We used VASP with PBEsol to calculate the band gaps of 7 crystals of space group Pmmm that contain germanium. The table shows what came out. For the crystal structures we relied on a previous relaxation done with PBE. We did not need any calculation for the mean atomic mass, because it comes straight from the formula.

| crystal | band gap (eV) | mean atomic mass (u) |
|---|---|---|
| Ti3TaSi2Ge2 | 0.0 | 65.7 |
| HfGe3F10 | 2.7 | 41.9 |
| ZrHfGe2O8 | 0.9 | 45.2 |
| Mn2HgGe | 0.0 | 95.8 |
| ZrSiGe2O8 | 1.1 | 32.7 |
| HfWSiGe | 0.0 | 115.8 |
| Cs2Ge2I3Br3 | 0.5 | 103.1 |

Most of the time, the crystals whose band gap is larger are the ones whose mean atomic mass is lower. This does not hold for Cs2Ge2I3Br3 and Ti3TaSi2Ge2, though: the band gap of Cs2Ge2I3Br3 is larger (0.5 eV compared with 0.0 eV), yet its mean atomic mass is higher than that of Ti3TaSi2Ge2 (103.1 u compared with 65.7 u).

One limitation is that calculations like this say nothing about whether each crystal can be made. Some are so far only on paper.